Each row of the table is one of 15 crystals of four elements, and the columns give the density, volume per atom and formation energy. These values were obtained by calculation with PBE+D4 in VASP.

| crystal | density (g/cm³) | volume per atom (Å³) | formation energy (eV/atom) |
|---|---|---|---|
| InCuAgAu (P4/mmm) | 12.00 | 16.718 | −0.04 |
| Bi2Sb4Te5Se (P3m1) | 7.21 | 31.141 | −0.16 |
| GaCuTeSe (P4/mmm) | 7.05 | 20.007 | −0.16 |
| GaAgTeSe (P4/mmm) | 7.20 | 22.154 | −0.18 |
| GaAuTeSe (P4/mmm) | 8.93 | 22.009 | −0.18 |
| Bi5SbTe5Se (P3m1) | 8.05 | 32.399 | −0.20 |
| ZnHgTeS (P3m1) | 6.54 | 27.018 | −0.34 |
| Ga3InTe2Se2 (P3m1) | 5.42 | 28.223 | −0.38 |
| AlGaIn2Se6 (P-6m2) | 5.43 | 24.471 | −0.46 |
| Ga3InSe2S2 (P3m1) | 4.73 | 23.943 | −0.58 |
| AlGaIn2S6 (P-6m2) | 4.16 | 20.724 | −0.73 |
| MgZnH4O4 (C2/m) | 3.26 | 8.033 | −1.51 |
| AlGaIn2O6 (P-6m2) | 6.16 | 11.388 | −2.10 |
| NaSr3BiO6 (R-3c) | 5.74 | 15.549 | −2.22 |
| NaSr3SbO6 (R-3c) | 5.16 | 14.727 | −2.45 |

There is a tendency here, though not a strict law. A higher density generally goes with a higher formation energy. The trend breaks for NaSr3BiO6 and Ga3InSe2S2: NaSr3BiO6 has a higher density (5.74 g/cm³, against 4.73 g/cm³ for Ga3InSe2S2), but the formation energy of NaSr3BiO6 is lower, at −2.22 eV/atom against −0.58 eV/atom.

Splitting the table helps here. Crystals that contain oxygen, 4 in all, average −2.07 eV/atom in formation energy, and the rest average −0.31 eV/atom. Of all the crystals listed, InCuAgAu has the highest formation energy and NaSr3SbO6 the lowest formation energy, with −0.04 eV/atom and −2.45 eV/atom. In AlGaIn2O6 −2.10 eV/atom, AlGaIn2S6 −0.73 eV/atom, AlGaIn2Se6 −0.46 eV/atom, a single element is replaced by the next one down its group each time, and the formation energy goes up with each replacement.